### Computed distance to the site's neighbours, maximum gap near the Fermi level, maximum atomic spin moment and change in volume per atom for point defects in crystals that contain sulfur

For 6 point defects in crystals that contain sulfur, the distance to the site's neighbours, maximum gap near the Fermi level, maximum atomic spin moment and change in volume per atom given here were obtained from PBEsol calculations carried out with GPAW 26.7.0.

| crystal | crystal structure | defect | mean distance to neighbours (Å) | max. gap near the Fermi level (eV) | max. spin moment of an atom (μB) | change in volume (%) |
|---|---|---|---|---|---|---|
| Ge2Se3S | C2 | V-doped, cell of 36 atoms | 2.25 | 0.56 | 0.83 | -0.6 |
| FeS2 | Pa-3 | 12.5% P | 2.22 | 0.22 | 0.31 | 1.1 |
| Sr4Se3S | R-3m | P-doped, cell of 32 atoms | 3.06 | 1.55 | 0.24 | 0.6 |
| SrCa4S5 | R-3m | As-doped, cell of 30 atoms | 2.92 | 1.55 | 0.23 | 1.2 |
| Cs2S3 | Cmc2_1 | 8.33% As | 2.19 | 0.54 | 0.21 | 2.7 |
| LiHS | Pmc2_1 | Br-doped, cell of 24 atoms | 2.42 | 1.36 | 0.21 | 1.5 |

The maximum gap near the Fermi level and the distance to the site's neighbours tend to rise together: where the maximum gap near the Fermi level is larger, the distance to the site's neighbours is mostly larger too. Cs2S3 with 8.33% As and FeS2 with 12.5% P go against this: Cs2S3 with 8.33% As has the larger maximum gap near the Fermi level of the two (0.54 eV against 0.22 eV), yet its distance to the site's neighbours is smaller (2.19 Å against 2.22 Å).